**Calculated values of maximum shift of a host atom and defect formation energy across point defects in crystals that contain boron**

Using MACE-MPA-0 as implemented in MACE, we computed the maximum shift of a host atom and defect formation energy of 10 point defects in crystals that contain boron. The table below summarizes these values.

```
crystal	crystal structure	defect	max. shift of a host atom (Å)	defect formation energy (eV)
Ta2VB6	R-3m	B interstitial, cell of 37 atoms	0.74	4.92
YB6	Pm-3m	B interstitial, cell of 29 atoms	0.57	3.46
BPO4	I-4	O vacancy, cell of 29 atoms	0.55	4.88
B3AsP2	P3m1	As vacancy, cell of 23 atoms	0.35	3.29
SrAl2B2O7	R32	O vacancy (2-fold site), cell of 35 atoms	0.34	6.06
InBO3	R-3c	H interstitial, cell of 41 atoms	0.28	0.31
Ga4BSb2As3	R3m	B-on-Ga antisite (site 1 of 4), cell of 40 atoms	0.27	1.82
B3PN2	P3m1	B vacancy (next to 3 N), cell of 23 atoms	0.12	2.69
VReB4	P-6m2	B vacancy (site 1 of 2), cell of 23 atoms	0.12	2.12
RuB2	Pmmn	B interstitial, cell of 25 atoms	0.05	2.12
```

Of all the entries, the O vacancy in SrAl2B2O7 reaches the highest defect formation energy, 6.06 eV, whereas the H interstitial in InBO3 shows the lowest, 0.31 eV. As a rule, though not without exceptions, a higher defect formation energy goes along with a larger maximum shift of a host atom in this set. Compare the O vacancy in SrAl2B2O7 with the B interstitial in YB6. The defect formation energy is higher for the O vacancy in SrAl2B2O7 (6.06 eV against 3.46 eV), but the maximum shift of a host atom of the O vacancy in SrAl2B2O7 is smaller (0.34 Å against 0.57 Å). The defects studied carry no charge, and their energies are for atoms exchanged with the pure elements.